**Notes on change in volume per atom, maximum gap near the Fermi level and substitution energy in selenium-doped crystals**

Table of change in volume per atom, maximum gap near the Fermi level and substitution energy, calculated with HSE06 in the unnamed code, covering 10 selenium-doped crystals.

| crystal | crystal structure | defect | change in volume (%) | max. gap near the Fermi level (eV) | substitution energy (eV) |
|---|---|---|---|---|---|
| ZrSiO4 | I4_1/amd | Se-doped, cell of 48 atoms | 3.3 | 4.471 | 6.89 |
| YGaO3 | Pnma | Se-doped, cell of 40 atoms | 4.6 | 4.414 | 5.95 |
| GeO2 | Pbcn | Se-doped, cell of 24 atoms | 3.6 | 3.290 | 5.29 |
| Ta2O5 | Cmmm | Se-doped, cell of 42 atoms | 0.3 | 2.484 | 4.82 |
| CdSiP2 | I-42d | Se-doped, cell of 40 atoms | 0.2 | 1.873 | 2.36 |
| Zn2BiSbO6 | R-3 | Se-doped, cell of 30 atoms | 8.4 | 3.668 | 2.33 |
| SrBi2O6 | P-31m | Se-doped, cell of 27 atoms | 4.7 | 1.613 | 2.23 |
| Ga2S3 | P6_1 | Se-doped, cell of 30 atoms | 0.7 | 2.871 | 0.21 |
| In2S3 | R-3c | Se-doped, cell of 40 atoms | 0.8 | 1.355 | 0.20 |
| MgCd5S6 | P3m1 | Se-doped, cell of 36 atoms | 0.7 | 2.277 | 0.09 |

There is a general tendency here for a larger maximum gap near the Fermi level to go with a higher substitution energy. Se-doped Ga2S3 goes against this: its maximum gap near the Fermi level is larger than that of Se-doped CdSiP2 (2.871 eV against 1.873 eV), yet its substitution energy of 0.21 eV is lower than the 2.36 eV of Se-doped CdSiP2. Taking only the 3 crystals that contain sulfur gives a mean substitution energy of 0.17 eV. All other entries give 4.27 eV.